### Crystals of four elements: effective hole mass and band gap

For 7 crystals of four elements we calculated the effective hole mass and band gap with LDA (VWN) in FLEUR. The values are set out in the following table. Before these calculations, all structures had been relaxed using r2SCAN+D3(BJ). The mean atomic mass column comes from the formula alone and involves no calculation.

\begin{tabular}{lrrr}
\hline
crystal & mean atomic mass (u) & hole mass (mₑ) & band gap (eV) \\
\hline
WMoTe2Se2 (P-6m2) & 115.5 & 0.6 & 0.43 \\
CuBiTeCl2 (Cmcm) & 94.2 & 1.0 & 1.10 \\
WMoSe2S2 (Cm) & 83.6 & 0.9 & 0.79 \\
WMoSe2S2 (Pm) & 83.6 & 0.8 & 0.82 \\
Zr2HfSe3S3 (P3m1) & 77.1 & 0.3 & 0.50 \\
GaInTeSe (R3m) & 97.8 & 0.1 & 0.35 \\
Mo2TeSeS2 (P3m1) & 77.1 & 1.0 & 0.51 \\
\hline
\end{tabular}

The 4 crystals that contain molybdenum have a mean effective hole mass of 0.8 mₑ, against 0.5 mₑ for the remainder. A larger band gap tends to go with a larger effective hole mass, although not in every case. Compare WMoSe2S2 (Pm) with Mo2TeSeS2: band gap 0.82 eV against 0.51 eV, effective hole mass 0.8 mₑ against 1.0 mₑ. Here the larger band gap comes with a smaller effective hole mass, contrary to the tendency.